Table of band gap, lattice parameter a and density for crystals of space group C2 that contain oxygen

We calculated the band gap, lattice parameter a and density of 10 crystals of space group C2 that contain oxygen with optB88-vdW in SIESTA 5.4.2. The results are collected in the table. The mean atomic mass is not a calculated result but follows directly from the formula.

```
crystal,band gap (eV),a (Å),mean atomic mass (u),density (g/cm³)
SnCO4,0.7,7.1104,32.45,4.9
LiTaNbAgO6,2.3,5.1494,48.47,6.1
HfTiO4,2.5,5.5551,48.39,6.2
YInSi2O7,3.4,6.8464,33.81,4.4
Li2TaNbO6,3.5,5.0756,38.37,5.3
GeC3O8,3.6,5.9341,19.72,3.7
KLiTaNbO6,3.6,5.3111,41.59,5.0
Na2TaNbO6,3.7,5.1895,41.58,5.0
NaLiTaNbO6,3.7,5.1580,39.98,5.1
Si2CO6,6.1,7.5046,18.24,3.0
```

Crystals with a higher density mostly have a smaller lattice parameter a. HfTiO4 does not follow this tendency: its density is higher than that of NaLiTaNbO6 (6.2 g/cm³ compared with 5.1 g/cm³), yet its lattice parameter a is larger (5.5551 Å compared with 5.1580 Å).